Here 12 films with (11-20) faces appear with their band gap and surface energy, each computed with LDA using VASP.

| crystal | crystal structure | film | band gap (eV) | surface energy (J/m²) |
|---|---|---|---|---|
| HgZnTe2(11-20) | R3m | 6.6 Å | 1.1 | 0.33 |
| AlIn2Sb3(11-20) | P3m1 | 4.5 Å | 1.1 | 0.48 |
| AlGaPN(11-20) | P3m1 | 6.9 Å | 1.6 | 0.64 |
| CrCuSe2(11-20) | R3m | 5.5 Å | 0.0 | 0.72 |
| MgAg(11-20) | R-3m | 6.0 Å | 0.0 | 0.98 |
| Ag3Ge(11-20) | P-6m2 | 7.2 Å | 0.0 | 1.10 |
| MnBi(11-20) | NiAs type | 6.2 Å | 0.0 | 1.11 |
| NaLuS2(11-20) | R-3m | 5.7 Å | 1.7 | 1.16 |
| SrPtAs(11-20) | P6_3/mmc | 6.3 Å | 0.0 | 1.20 |
| LuScO3(11-20) | P3m1 | 3.4 Å | 3.0 | 1.56 |
| GaAlN2(11-20) | P3m1 | 4.7 Å | 1.6 | 2.43 |
| MgTiB4(11-20) | P6/mmm | 7.5 Å | 0.0 | 3.71 |

Of all entries, MgTiB4(11-20) reaches the highest surface energy (3.71 J/m²), while HgZnTe2(11-20) stays at the lowest (0.33 J/m²). The table reveals no clear link between the surface energy and the band gap.